Table of mean nearest-neighbour distance and density for crystals that contain tin

Below are the mean nearest-neighbour distance and density of 13 crystals that contain tin. These were computed, not measured. We used PET-OMat-S as run in UPET. Unlike the other columns, the mean atomic mass was not computed. It was derived from the formula.

```
crystal	mean atomic mass (u)	mean nearest-neighbour distance (Å)	density (g/cm³)
Ge3Sn2Te5 (C2/m)	109	3.021	6.184
In2Ag9Sn (P-3m1)	110	2.994	9.534
ZrSnTe4 (P-4m2)	120	2.973	6.143
SnSe2 (rutile)	92	2.696	5.283
Mn2Pt2SnSb (R3m)	123	2.680	10.256
CdAg2SnTe3S (P1)	108	2.645	5.551
CdAg2SnSe4 (I-42m)	95	2.633	5.472
SiGe4Sn3 (P3m1)	84	2.575	5.009
Si2Sn (P3m1)	58	2.487	3.835
Si6Ge7Sn (C2)	57	2.439	4.126
ZnCdCu4Sn2S8 (C2)	58	2.351	4.571
Hf3SnO8 (P-4m2)	65	2.053	9.443
SiGe3SnPbN8 (Pm)	49	1.865	5.922
```

- The density was highest for Mn2Pt2SnSb (10.256 g/cm³) and lowest for Si2Sn (3.835 g/cm³).
- We saw a tendency in the table. Where the mean atomic mass was higher, the density was mostly higher too.
- An exception appeared with CdAg2SnTe3S. Its mean atomic mass of 108 u exceeded the 65 u of Hf3SnO8. Its density of 5.551 g/cm³ was nonetheless lower than that of Hf3SnO8, which was 9.443 g/cm³.
- Why was CdAg2SnTe3S less dense than Hf3SnO8 despite its heavier atoms? Its atoms took up more room, 32.22 Å³ against 11.46 Å³. Density is mean atomic mass divided by volume per atom, so the volume settled it.
- Among the crystals that contain silicon, 4 in all, the density averaged 4.723 g/cm³. The remaining crystals averaged 6.937 g/cm³.
- In2Ag9Sn and CdAg2SnTe3S had nearly the same mean atomic mass, 110 u and 108 u. Their density differed clearly: 9.534 g/cm³ against 5.551 g/cm³.